Computed longitudinal speed of sound, Poisson's ratio and shear modulus for a set of crystals with the rock-salt structure

Below we give the longitudinal speed of sound, Poisson's ratio and shear modulus for 9 crystals with the rock-salt structure, as calculated with PET-OMat-S+D3(BJ) in UPET.

```
crystal  longitudinal speed of sound (km/s)  Poisson's ratio  shear modulus (GPa)
BaO                                    4.71            0.290                 38.7
CsF                                    2.87            0.303                 10.6
MgO                                    9.55            0.180                127.6
BaTe                                   3.22            0.266                 17.0
ScN                                    9.80            0.185                161.9
BaSe                                   3.68            0.261                 21.8
AlN                                   11.15            0.151                213.2
BaS                                    4.22            0.257                 25.1
MgSe                                   5.45            0.213                 46.5
```

Ranked by longitudinal speed of sound, the crystals appear in the same sequence as ranked by shear modulus, without exception. The longitudinal speed of sound drops steadily through BaO 4.71 km/s, BaS 4.22 km/s, BaSe 3.68 km/s, BaTe 3.22 km/s, where a single element descends its group. With 11.15 km/s, AlN reaches the highest longitudinal speed of sound of the set. CsF marks the other end with 2.87 km/s.